## The shear modulus and minimum optical phonon frequency of crystals of three elements

This section treats 15 crystals of three elements. The table gives their shear modulus and minimum optical phonon frequency, each computed with PET-OMAD-S in UPET.

| crystal | structure | shear modulus (GPa) | min. optical phonon at Γ (cm⁻¹) |
|---|---|---|---|
| Sc2AlN3 | Cmc2_1 | 72.45 | 216.00 |
| ZrIrSb | half-Heusler | 59.33 | 161.68 |
| ZrTiN | Cmmm | 117.96 | 136.32 |
| AlGaRu2 | P4/mmm | 94.93 | 134.88 |
| W2MoSi6 | Immm | 165.46 | 130.67 |
| Al3Rh2Ir | Cmmm | 104.92 | 120.40 |
| YIn5N6 | P2/m | 91.50 | 100.70 |
| Al2CuPt | P2/m | 58.54 | 96.67 |
| AlB5P6 | Cm | 102.90 | 94.18 |
| Zn3Pt4Si3 | P2/m | 50.12 | 68.25 |
| Zn5SeS4 | Cm | 32.08 | 64.69 |
| ZnCuSe2 | R3m | 15.94 | 51.87 |
| Pt2SnPb7 | Cm | 15.51 | 37.81 |
| MgCd2S3 | P3m1 | 16.61 | 37.49 |
| Zn5Te2Se3 | R3m | 24.28 | 29.71 |

The shear modulus spans a range from 15.51 GPa for Pt2SnPb7 to 165.46 GPa for W2MoSi6. As a rule, though not without exception, the crystals with the higher minimum optical phonon frequency also show the higher shear modulus. Sc2AlN3 and W2MoSi6 depart from the trend. With a minimum optical phonon frequency of 216.00 cm⁻¹, Sc2AlN3 exceeds W2MoSi6 (130.67 cm⁻¹), yet the shear modulus of Sc2AlN3, 72.45 GPa, is lower than that of W2MoSi6, 165.46 GPa. Another exception involves ZrIrSb and Al3Rh2Ir. Although ZrIrSb has the higher minimum optical phonon frequency of the two, 161.68 cm⁻¹ compared with 120.40 cm⁻¹, its shear modulus (59.33 GPa) is lower than that of Al3Rh2Ir (104.92 GPa). For the 3 crystals that contain selenium, the shear modulus averages 24.10 GPa. The remaining crystals average 79.19 GPa.